# Properties of point defects in crystals that contain silicon: defect formation energy and maximum shift of a host atom

Calculations with PET-MAD-S 1.6, performed in UPET 0.3.1, provide the defect formation energy and maximum shift of a host atom of the 16 point defects in crystals that contain silicon shown below.

| crystal | crystal structure | defect | defect formation energy (eV) | max. shift of a host atom (Å) |
|---|---|---|---|---|
| SiGe3 | P3m1 | Li interstitial, cell of 37 atoms | -0.21 | 0.06 |
| Si4GeC2 | R3m | Si vacancy (site 4 of 8), cell of 41 atoms | -0.19 | 0.45 |
| Si4Sn3C3 | R3m | C-on-Si antisite (next to 4 Si), cell of 30 atoms | -0.18 | 0.38 |
| SiGe4 | C2/m | Ge-on-Si antisite, cell of 30 atoms | 0.00 | 0.05 |
| HfTi2NbSi8 | Pm | Si vacancy (site 1 of 8), cell of 23 atoms | 0.59 | 0.30 |
| Si7Sn5 | Cm | Cu interstitial, cell of 25 atoms | 1.21 | 0.45 |
| Ta2Si | I4/mcm | Si vacancy, cell of 23 atoms | 1.31 | 0.08 |
| Pd6Si2Ge | P-6 | Si vacancy (site 2 of 2), cell of 26 atoms | 2.30 | 0.14 |
| WMoSi2Ge2 | P4mm | W vacancy, cell of 23 atoms | 2.75 | 0.07 |
| TiSiC2 | R3m | C interstitial, cell of 29 atoms | 2.81 | 1.15 |
| HfTiSi4 | Amm2 | Ti vacancy, −2.4% biaxial strain in the (010) plane, cell of 29 atoms | 3.03 | 0.18 |
| Si4Ge3C | Amm2 | C-on-Si antisite (next to 2 C), cell of 32 atoms | 3.72 | 0.61 |
| W3MoSi8 | Cmmm | W vacancy (site 1 of 2), cell of 35 atoms | 3.75 | 0.05 |
| Nb2MoSi6 | C222 | Nb vacancy, cell of 35 atoms | 3.88 | 0.13 |
| Cr3Si | Pm-3n | Si vacancy, cell of 31 atoms | 4.34 | 0.05 |
| ZrSiS | P4/nmm | S interstitial, −2.4% biaxial strain in the (001) plane, cell of 25 atoms | 4.82 | 1.64 |

Knowing the defect formation energy of a crystal in this table gives little indication of its maximum shift of a host atom.

Each defect is neutral, and its energy is taken relative to the pure elements with which atoms are exchanged.